This table gathers calculated values of minimum direct gaps for 15 crystals of three elements. The calculations used PBE+D3(BJ) and were run in Quantum ESPRESSO 7.5. Structural relaxation was done separately, with PBEsol. Mean atomic masses are taken from the chemical formulas rather than from the calculations.

| crystal | minimum direct gap (eV) | mean atomic mass (u) |
|---|---|---|
| Ge2SiN4 (P2_1/m) | 3.0 | 33 |
| AgBiS2 (R-3m) | 1.2 | 95 |
| BaCa2S3 (P-3m1) | 2.6 | 52 |
| MgZn3O4 (Imm2) | 1.6 | 36 |
| KAgO2 (Cmcm) | 1.5 | 45 |
| MgCdSe2 (I-42d) | 1.6 | 74 |
| MgCd2Se3 (I-4m2) | 1.2 | 81 |
| AlAsO4 (I-4) | 4.4 | 28 |
| Al4Sb3P (P-4m2) | 0.8 | 63 |
| In2SbCl (Pmn2_1) | 0.5 | 97 |
| AlIn2As3 (P3m1) | 0.3 | 80 |
| GaInO3 (R3c) | 1.8 | 47 |
| K4HBr3 (P4/mmm) | 3.7 | 50 |
| AlInP2 (R3m) | 1.6 | 51 |
| Al3AsP2 (Imm2) | 1.6 | 36 |

In this set, the minimum direct gap spans 0.3 eV (AlIn2As3) to 4.4 eV (AlAsO4). Crystals with a larger minimum direct gap tend to have a lower mean atomic mass. An exception appears for BaCa2S3 and KAgO2, where BaCa2S3 has the larger minimum direct gap (2.6 eV against 1.5 eV) but a higher mean atomic mass (52 u against 45 u). Another counterexample comes from K4HBr3 and MgZn3O4. Although K4HBr3 shows the larger minimum direct gap of the two, at 3.7 eV against 1.6 eV, its mean atomic mass is higher, with 50 u for K4HBr3 and 36 u for MgZn3O4.